**Results for point defects in crystals that contain indium: maximum gap near the Fermi level, outward shift of the neighbours and maximum shift of a host atom**

Below are 19 point defects in crystals that contain indium. For each, the maximum gap near the Fermi level, outward shift of the neighbours and maximum shift of a host atom were calculated. The calculations used PBEsol in the unnamed code.

| crystal | crystal structure | defect | max. gap near the Fermi level (eV) | mean outward shift of neighbours (Å) | max. shift of a host atom (Å) |
|---|---|---|---|---|---|
| GaIn6P7 | R3m | P vacancy (site 2 of 7), cell of 41 atoms | 0.3 | -0.3 | 0.380 |
| In6As5P | Cm | As vacancy (site 5 of 5), cell of 35 atoms | 0.3 | -0.2 | 0.723 |
| AlIn3N4 | P-43m | Al-on-In antisite, cell of 32 atoms | 0.5 | -0.2 | 0.207 |
| ScInCS | P3m1 | S vacancy, cell of 35 atoms | 0.9 | -0.1 | 0.142 |
| In4AsP3 | P3m1 | P-on-As antisite, cell of 32 atoms | 0.3 | -0.1 | 0.074 |
| In7Te10 | R32 | In vacancy (site 3 of 3), cell of 33 atoms | 0.8 | -0.1 | 1.342 |
| Zn2InCuSe4 | I-42m | Se vacancy, cell of 31 atoms | 0.6 | 0.0 | 0.804 |
| Al2GaInN4 | P-42m | In vacancy, cell of 31 atoms | 1.2 | 0.0 | 0.046 |
| YAl6GaIn4N12 | P1 | N vacancy (site 8 of 12), cell of 23 atoms | 1.6 | 0.0 | 0.144 |
| InCu7O4 | C2/m | Cu vacancy (site 2 of 4), cell of 23 atoms | 0.3 | 0.1 | 0.119 |
| Ga2InP3 | P6_3mc | Ga-on-P antisite (next to 4 Ga), cell of 36 atoms | 0.3 | 0.1 | 0.079 |
| Ti2InPt2Sb | I-42d | In-on-Ti antisite, cell of 24 atoms | 0.6 | 0.1 | 0.100 |
| Na3InP2O8 | C2/m | Na vacancy (6-fold site), cell of 41 atoms | 3.6 | 0.1 | 0.240 |
| Li2In2SeS3 | C2 | Se-on-S antisite (site 2 of 2), cell of 48 atoms | 2.0 | 0.1 | 0.146 |
| ScAl2InN4 | P3m1 | Sc-on-Al antisite (site 2 of 2), cell of 32 atoms | 1.6 | 0.1 | 0.129 |
| Al3InP4 | I-42m | In-on-Al antisite (site 1 of 2), cell of 32 atoms | 1.5 | 0.1 | 0.135 |
| Ga4InCu3O8 | Pmm2 | Ga vacancy (site 1 of 2), cell of 31 atoms | 0.7 | 0.1 | 3.254 |
| GaIn3P4 | Cm | In-on-Ga antisite, cell of 32 atoms | 0.7 | 0.1 | 0.148 |
| AlGa2In3N6 | Cm | In-on-Ga antisite (site 2 of 2), cell of 36 atoms | 0.7 | 0.2 | 0.166 |

Sorting by the outward shift of the neighbours does not sort the maximum shift of a host atom in any clear way. 3 crystals in the table contain copper. Their mean maximum shift of a host atom is 1.392 Å. The others average 0.263 Å. For the Ga vacancy in Ga4InCu3O8, the maximum shift of a host atom is 3.254 Å. No other crystal here reaches that. At the other end stands the In vacancy in Al2GaInN4, with 0.046 Å.